Each row is one of 9 crystals that contain tantalum, and the columns give the elastic constant C44, longitudinal speed of sound and shear modulus. The numbers are calculated, using PET-OMat-S as implemented in UPET 0.3.1.

```
crystal              C44 (GPa)  longitudinal speed of sound (km/s)  shear modulus (GPa)
Ta8Pt (I4/mmm)              63                                 4.0                   58
TiTaCo2 (P4/mmm)            71                                 5.1                   61
TiTa3P4 (Pm-3m)             42                                 5.4                   74
TiTa8AlC6 (P-6m2)           94                                 5.5                  114
HfTaRu4Si4 (P4/mmm)         51                                 5.5                   65
TaAlMoC (P6_3mc)           124                                 5.8                  101
TaVN (P4/nmm)               99                                 6.2                  131
Ta3Cr3N4 (P4mm)             91                                 6.3                  139
TaNb2B2 (P4/mbm)           179                                 6.9                  167
```

The longitudinal speed of sound spans from 4.0 km/s for Ta8Pt up to 6.9 km/s for TaNb2B2. Roughly speaking, the crystals that have the higher shear modulus are also the ones with the higher longitudinal speed of sound, though there are exceptions. TiTa3P4 and HfTaRu4Si4 go against the trend. TiTa3P4 has the higher shear modulus of the two (74 GPa versus 65 GPa), but its longitudinal speed of sound of 5.4 km/s is lower than the 5.5 km/s we get for HfTaRu4Si4.